Calculated maximum gap near the Fermi level and change in volume per atom across point defects in crystals that contain arsenic

For 10 point defects in crystals that contain arsenic, the table gives the maximum gap near the Fermi level and change in volume per atom that the unnamed code yields at the r2SCAN level.

| crystal | crystal structure | defect | max. gap near the Fermi level (eV) | change in volume (%) |
|---|---|---|---|---|
| Al4As3P | P-43m | 16.7% Sn | 0.3 | 3.7 |
| Al2In2SbAs3 | Pmm2 | P-doped, cell of 32 atoms | 0.8 | -0.7 |
| AlGaBAs3 | P3m1 | Si-doped, cell of 54 atoms | 0.6 | -0.2 |
| InAs | zinc blende | Re-doped, cell of 32 atoms | 0.4 | -1.3 |
| GaIn3As2P2 | R3m | Si-doped, cell of 32 atoms | 0.6 | -0.3 |
| MgCdSi2As4 | I-4 | Te-doped, cell of 40 atoms | 1.5 | 2.0 |
| Cd2Sn2AsP3 | C2 | Zn-doped, cell of 32 atoms | 0.6 | -1.4 |
| AlGa2As2P | P3m1 | Se-doped, cell of 24 atoms | 1.4 | 1.1 |
| Al4AsP3 | Amm2 | Sn-doped, cell of 48 atoms | 0.7 | 1.6 |
| Zn2GeSnAs4 | I-4 | In-doped, cell of 40 atoms | 0.5 | -0.2 |

The change in volume per atom does not follow the maximum gap near the Fermi level in any clear way here. Of all entries, Te-doped MgCdSi2As4 has the largest maximum gap near the Fermi level, at 1.5 eV, and Al4As3P with 16.7% Sn has the smallest, at 0.3 eV.